## Mean nearest-neighbour distance and density calculated for crystals of space group R3m that contain antimony

Using VASP 6.6.1, we computed the mean nearest-neighbour distance and density of 7 crystals of space group R3m that contain antimony at the r2SCAN level. The results are listed in the table.

| crystal | mean nearest-neighbour distance (Å) | density (g/cm³) |
|---|---|---|
| Al2Ga5Sb4P3 | 2.48 | 4.636 |
| Ga3In2SbAs4 | 2.53 | 5.429 |
| Al4SbAsP2 | 2.42 | 3.287 |
| In4SbAsP2 | 2.61 | 5.200 |
| AlGa2InSb4 | 2.68 | 5.215 |
| AlGaIn2Sb4 | 2.71 | 5.250 |
| Ga4SbAsP2 | 2.41 | 4.875 |

In general, the mean nearest-neighbour distance increases with the density, so that a higher density mostly goes along with a larger mean nearest-neighbour distance. For Ga3In2SbAs4 and AlGa2InSb4 the trend is reversed: Ga3In2SbAs4 has the higher density of the two (5.429 g/cm³ against 5.215 g/cm³), while its mean nearest-neighbour distance is smaller (2.53 Å against 2.68 Å).